Calculated lattice parameter a and density of states near the Fermi level for crystals of the CsCl type

The table lists the lattice parameter a and density of states near the Fermi level of 7 crystals of the CsCl type, calculated with r2SCAN in GPAW.

```
crystal   a (Å)  DOS within 0.2 eV of the Fermi level (states/eV per atom)
ZrCu     3.2546                                                       1.39
GaSb     3.5752                                                       0.51
AlSb     3.5288                                                       0.49
LuAu     3.5058                                                       0.46
LiBi     3.6085                                                       0.33
LiPb     3.5465                                                       0.33
MgCu     3.1252                                                       0.28
```

Lattice parameter a and density of states near the Fermi level do not appear to be linked in any clear way here. The largest lattice parameter a belongs to LiBi with 3.6085 Å, the smallest lattice parameter a to MgCu with 3.1252 Å.